We ran PBE+U calculations in VASP 6.6.1 for 8 crystals that contain boron. The table shows the resulting formation energy, volume per atom and net spin moment per atom.

| crystal | structure | formation energy (eV/atom) | volume per atom (Å³) | net moment per atom (μB) |
|---|---|---|---|---|
| Eu2Os3B5 | C2 | -0.340 | 14.64 | 1.403 |
| GdRu4B4 | P4_2/n | -0.457 | 12.50 | 0.774 |
| Sr2MnB6O12 | R-3 | -2.950 | 11.53 | 0.238 |
| YNi3B4O12 | R32 | -2.268 | 10.11 | 0.150 |
| EuIr12B6 | R-3m | -0.238 | 13.24 | 0.359 |
| MnSnBO4 | Pnma | -2.223 | 13.18 | 0.571 |
| Al6Co2B4O17 | Cm | -2.974 | 11.37 | 0.000 |
| EuTiB2O6 | R-3 | -3.212 | 11.62 | 0.700 |

EuIr12B6 has the highest formation energy in the table, with -0.238 eV/atom. EuTiB2O6 has the lowest formation energy, with -3.212 eV/atom. Compare the volume per atom and formation energy columns. Mostly, where the volume per atom is larger, the formation energy is higher too. Not all crystals follow it. EuTiB2O6 has a larger volume per atom than YNi3B4O12, 11.62 Å³ versus 10.11 Å³. Its formation energy, however, is lower: -3.212 eV/atom versus -2.268 eV/atom. Split the table into two groups. The 5 crystals that contain oxygen have a mean formation energy of -2.725 eV/atom. The rest have a mean of -0.345 eV/atom. Keep in mind that some of these crystals exist only on paper. Calculations like these cannot tell whether all of them can be made.